We calculated the density and mean nearest-neighbour distance of 10 crystals that contain nitrogen with PBE, using Quantum ESPRESSO, and collect the values below.

| crystal | structure | density (g/cm³) | mean nearest-neighbour distance (Å) |
|---|---|---|---|
| Sc2Al2InN5 | C2/m | 5.1 | 2.1336 |
| Y2Sc4AlInN8 | P-1 | 5.2 | 2.2311 |
| Y3Al3Ga2N8 | P3m1 | 4.5 | 1.9973 |
| Sc2AlN3 | C2/m | 4.2 | 2.1421 |
| YN | P6_3/mmc | 5.0 | 2.3246 |
| Ca3SbN | Pm-3m | 3.7 | 2.6338 |
| HfTiMoN3 | Imm2 | 9.6 | 2.1534 |
| TaNb2N3 | P-3m1 | 10.5 | 2.2009 |
| ZrHf4N5 | Immm | 12.3 | 2.2622 |
| AlIn3N4 | Pmc2_1 | 6.1 | 2.0414 |

At the top of the density range stands ZrHf4N5 with 12.3 g/cm³. At the bottom stands Ca3SbN with 3.7 g/cm³. Across the table, the mean nearest-neighbour distance and the density vary without a clear connection. Sc2AlN3 and HfTiMoN3 have nearly the same mean nearest-neighbour distance, 2.1421 Å and 2.1534 Å, but clearly different densities, 4.2 g/cm³ and 9.6 g/cm³.